### Calculated formation energy and maximum atomic spin moment of crystals of three elements

For 7 crystals of three elements, the formation energy and maximum atomic spin moment listed here were obtained from calculations with PBE, carried out in GPAW.

| crystal | structure | formation energy (eV/atom) | max. spin moment of an atom (μB) |
|---|---|---|---|
| MnFe5O8 | F-43m | -1.28 | 3.652 |
| HfVS4 | Pc | -1.04 | 1.139 |
| V2ZnSe4 | spinel | -0.66 | 1.852 |
| Fe3Bi3S8 | R-3m | -0.21 | 3.451 |
| ZrCo6Mo | Pmm2 | -0.08 | 0.769 |
| V2SiN | P4/mmm | 0.04 | 0.576 |
| AgPtRu4 | P4/mmm | 1.29 | 0.653 |

Of the crystals in the table, MnFe5O8 has the largest maximum atomic spin moment, at 3.652 μB, and V2SiN the smallest, at 0.576 μB. In general, a larger maximum atomic spin moment is accompanied by a lower formation energy, though the relation is not strict. Compare Fe3Bi3S8 and HfVS4: the maximum atomic spin moment is larger for Fe3Bi3S8 (3.451 μB against 1.139 μB), whereas the formation energy of Fe3Bi3S8 is higher (-0.21 eV/atom against -1.04 eV/atom). This does not follow the tendency.